This table brings together 17 crystals that contain oxygen and reports their band gaps, which we compute with r2SCAN in VASP. All calculations start from structures that PBEsol had already relaxed. The mean atomic mass does not come from the calculations but follows directly from the formula.

| crystal | band gap (eV) | mean atomic mass (u) |
|---|---|---|
| Sc2AlGaO6 (R3) | 5.0 | 28 |
| Zr3HfO8 (P-42m) | 4.7 | 48 |
| BaLi2MgAs2O8 (P-3) | 4.6 | 32 |
| Ca2ZrSnO6 (Fm-3m) | 4.5 | 39 |
| CaZrO3 (cubic perovskite) | 3.9 | 36 |
| Ba3Hf2SnO9 (P4/mmm) | 3.4 | 69 |
| HfTiPb2O6 (R3m) | 3.0 | 74 |
| Ta2O5 (Cmmm) | 2.6 | 63 |
| Hf2N2O (Cm) | 2.3 | 80 |
| BaCaTi2O6 (P4mm) | 2.2 | 37 |
| Gd2O3 (P6/mmm) | 2.0 | 72 |
| Ba4HfSnPb2O12 (I4/mmm) | 1.0 | 73 |
| CuBiSeO (P4/nmm) | 0.7 | 92 |
| CeMnAsO (P4/nmm) | 0.0 | 71 |
| Li3Ni3TeO8 (R-3m) | 0.0 | 30 |
| TiVO4 (Pmn2_1) | 0.0 | 27 |
| BaV2Cu3H2O10 (C2/m) | 0.0 | 33 |

Knowing the band gap of a crystal here tells little about its mean atomic mass. A mean band gap of 4.4 eV characterizes the 3 crystals that contain zirconium, while the remaining crystals average 1.9 eV.